## Computed values of volume per atom, formation energy and density of states near the Fermi level for crystals that contain carbon

For 9 crystals that contain carbon, the volume per atom, formation energy and density of states near the Fermi level were calculated with PBEsol, using Quantum ESPRESSO 7.5. The results are given in the table below.

\begin{tabular}{lrrrr}
\hline
crystal & structure & volume per atom (Å³) & formation energy (eV/atom) & DOS within 0.2 eV of the Fermi level (states/eV per atom) \\
\hline
SnC & rock salt & 13.4 & 1.20 & 0.42 \\
La6ZnInC2 & P4/mmm & 27.2 & -0.18 & 1.01 \\
V2AsC & P6\_3/mmc & 11.5 & -0.63 & 0.60 \\
Ti4AlCdC2 & P-6m2 & 14.1 & -0.69 & 0.52 \\
TiTa2NbC4 & Cm & 10.7 & -0.77 & 0.31 \\
Hf2Mo2CN3 & P-6m2 & 10.9 & -0.90 & 0.49 \\
Zr3CN & R-3 & 14.6 & -1.15 & 0.72 \\
Zr2CN & P4/nmm & 12.3 & -1.49 & 0.22 \\
Zr2Ti2CN3 & R-3m & 10.8 & -1.69 & 0.33 \\
\hline
\end{tabular}

- The density of states near the Fermi level broadly follows the volume per atom: where the volume per atom is larger, the density of states near the Fermi level is mostly higher too.
- The tendency does not hold for every pair. For SnC, the volume per atom is larger than for V2AsC (13.4 Å³ and 11.5 Å³), but the density of states near the Fermi level is lower (0.42 states/eV per atom and 0.60 states/eV per atom).
- Of all crystals listed, La6ZnInC2 has the highest density of states near the Fermi level (1.01 states/eV per atom), while Zr2CN has the lowest (0.22 states/eV per atom).

It should be borne in mind that such calculations do not establish whether every one of these crystals can be made. Some are known only on paper.